Volume per atom and density of crystals of two elements

For 7 crystals of two elements I calculated the volume per atom and density with PBE+D2, using JDFTx. The results are in the table below. The mean atomic mass column comes from the chemical formula alone.

| crystal | mean atomic mass (u) | volume per atom (Å³) | density (g/cm³) |
|---|---|---|---|
| RbBr (rock salt) | 83 | 41.57 | 3.3 |
| HgS (zinc blende) | 116 | 24.97 | 7.7 |
| InP (wurtzite) | 73 | 24.90 | 4.9 |
| SnS (Cmcm) | 75 | 23.74 | 5.3 |
| HgS (rock salt) | 116 | 20.13 | 9.6 |
| ZrC (rock salt) | 52 | 12.94 | 6.6 |
| MgB2 (P6/mmm) | 15 | 9.37 | 2.7 |

Density ranges from 2.7 g/cm³ for MgB2 up to 9.6 g/cm³ for HgS (rock salt). I see a general tendency for a higher mean atomic mass to go with a higher density. One exception is RbBr: its mean atomic mass is higher than that of ZrC (83 u against 52 u), yet its density is lower (3.3 g/cm³ against 6.6 g/cm³). RbBr has the heavier atoms and still the lower density. Density is the mean atomic mass over the volume per atom, and each atom of RbBr takes up more room, 41.57 Å³ compared with 12.94 Å³ for ZrC. Mean density: 7.5 g/cm³ for the 3 crystals that contain sulfur, 4.4 g/cm³ for all others.